Calculations with PBEsol in the unnamed code give the mean nearest-neighbour distance and minimum direct gap shown here. The set holds 11 crystals of three elements.

| crystal | mean nearest-neighbour distance (Å) | minimum direct gap (eV) |
|---|---|---|
| SiPbO3 (cubic perovskite) | 2.006 | 3.100 |
| AlIn2Sb3 (Imm2) | 2.716 | 0.206 |
| ZrHf3O8 (Cmmm) | 2.184 | 3.440 |
| ScIn3C3 (P6_3/mmc) | 2.265 | 0.435 |
| AlIn2As3 (Imm2) | 2.514 | 0.295 |
| SiPbO4 (F-43m) | 1.680 | 0.997 |
| KIO3 (P6_3) | 1.981 | 4.470 |
| AlAgSe2 (P6_3/mmc) | 2.468 | 1.037 |
| SiGeO4 (F-43m) | 1.627 | 4.247 |
| Hf3SnO8 (Cmmm) | 2.182 | 2.054 |
| LaAlO3 (R-3c) | 2.016 | 3.967 |

At the top of the range is AlIn2Sb3, with the largest mean nearest-neighbour distance: 2.716 Å. At the bottom is SiGeO4, with 1.627 Å. Crystals with a larger mean nearest-neighbour distance mostly have a smaller minimum direct gap. The trend is not strict. One exception is ZrHf3O8 compared with SiPbO4. The mean nearest-neighbour distance of ZrHf3O8 is larger (2.184 Å against 1.680 Å). Its minimum direct gap, 3.440 eV, is still larger than the 0.997 eV of SiPbO4.